Crystals of four elements: band gap and mean nearest-neighbour distance from calculation

All values of band gap and mean nearest-neighbour distance in this table come from PBE calculations performed with Quantum ESPRESSO on 9 crystals of four elements.

| crystal | structure | band gap (eV) | mean nearest-neighbour distance (Å) |
|---|---|---|---|
| La4ZnPdO8 | C2/m | 0.2 | 2.16 |
| Na2TaNbO6 | Pmm2 | 2.0 | 2.07 |
| TiNbCN | P4/mmm | 0.0 | 2.19 |
| ScNbN2O | Cmmm | 1.2 | 1.96 |
| Cs4Sn3PbI12 | I4/m | 0.9 | 3.34 |
| CoNiRu2Si8 | R-3m | 0.0 | 2.34 |
| Mg2TiGeO6 | R3 | 3.2 | 1.92 |
| LiNb2HO6 | R3 | 3.1 | 1.75 |
| La3Mg3GaTl2 | P-6 | 0.0 | 3.08 |

With 3.34 Å, Cs4Sn3PbI12 shows the largest mean nearest-neighbour distance in the table, while the smallest mean nearest-neighbour distance, 1.75 Å, belongs to LiNb2HO6. Crystals with a larger mean nearest-neighbour distance tend to have a smaller band gap. Compared with TiNbCN, Cs4Sn3PbI12 has a larger mean nearest-neighbour distance (3.34 Å vs. 2.19 Å) and still a larger band gap (0.9 eV vs. 0.0 eV), contrary to the trend.